The following elastic constant C11 and mean nearest-neighbour distance of 10 crystals of three elements were calculated with VASP at the PBE level.

```
crystal,structure,C11 (GPa),mean nearest-neighbour distance (Å)
Na3NbSe4,I-43m,36,2.6703
MgCdSe2,R3m,71,2.6249
MgSnSe2,P4/mmm,91,2.9126
MgAlAg2,Heusler,96,2.8240
Li2GaPt,F-43m,100,2.6265
AlGa2P3,P3m1,154,2.3818
MnRh2Sn,Heusler,180,2.7251
Al2NiRu,Heusler,255,2.5537
VAlC2,P3m1,296,1.9387
ScTi3N4,Pm-3m,537,2.1555
```

A higher elastic constant C11 generally goes with a smaller mean nearest-neighbour distance across these crystals. Compare MnRh2Sn with MgCdSe2: the elastic constant C11 is 180 GPa against 71 GPa, while the mean nearest-neighbour distance is 2.7251 Å against 2.6249 Å, so the mean nearest-neighbour distance of MnRh2Sn is larger despite its higher elastic constant C11. The mean nearest-neighbour distance of MgSnSe2, 2.9126 Å, is the largest mean nearest-neighbour distance listed, while that of VAlC2, 1.9387 Å, is the smallest mean nearest-neighbour distance.